Calculated Fermi velocity, c-axis Drude plasma energy and basal-plane product of resistivity and mean free path of crystals that contain phosphorus

Using the unnamed code with r2SCAN, the Fermi velocity, c-axis Drude plasma energy and basal-plane product of resistivity and mean free path were calculated for 15 crystals that contain phosphorus, and the table below gives the values.

```
crystal         mean Fermi velocity (×10⁵ m/s)  c-axis Drude plasma energy (eV)  basal-plane product of resistivity and mean free path (×10⁻¹⁶ Ω m²)
Mo2PN (P-6m2)                             4.16                            6.143                                                               11.989
TaP2 (P6/mmm)                             7.55                            9.784                                                                6.227
AlInP2 (R-3m)                             5.63                            5.678                                                               15.100
Sc2PSe (R-3m)                             5.61                            3.455                                                               13.189
WP (NiAs type)                            7.23                            7.253                                                               13.482
VP (NiAs type)                            2.38                            3.489                                                               17.247
WP (WC type)                              7.04                            6.749                                                               12.350
AlP2 (P6/mmm)                            12.65                            8.388                                                                4.802
ZrP2 (P6/mmm)                             7.76                            6.307                                                                6.067
Ga2SbP (R-3m)                             9.39                            7.228                                                                9.007
NbP2 (P6/mmm)                             6.81                            8.920                                                                6.460
Al2PN (R-3m)                              8.28                            4.170                                                               13.115
Hf2PC (R3m)                               4.09                            4.148                                                               19.843
GaInP2 (R-3m)                             6.94                            6.728                                                                9.340
SnP (I4mm)                               14.05                            2.910                                                                8.912
```

Hf2PC has the largest basal-plane product of resistivity and mean free path in the table, 19.843 ×10⁻¹⁶ Ω m², and AlP2 the smallest basal-plane product of resistivity and mean free path, 4.802 ×10⁻¹⁶ Ω m². In most cases, a crystal with a higher Fermi velocity has a smaller basal-plane product of resistivity and mean free path. Compared with NbP2, Al2PN has the higher Fermi velocity (8.28 ×10⁵ m/s against 6.81 ×10⁵ m/s). Even so, its basal-plane product of resistivity and mean free path is larger: 13.115 ×10⁻¹⁶ Ω m² against 6.460 ×10⁻¹⁶ Ω m². Mo2PN and Hf2PC have nearly the same Fermi velocity, 4.16 ×10⁵ m/s and 4.09 ×10⁵ m/s, but clearly different basal-plane product of resistivity and mean free path, 11.989 ×10⁻¹⁶ Ω m² and 19.843 ×10⁻¹⁶ Ω m².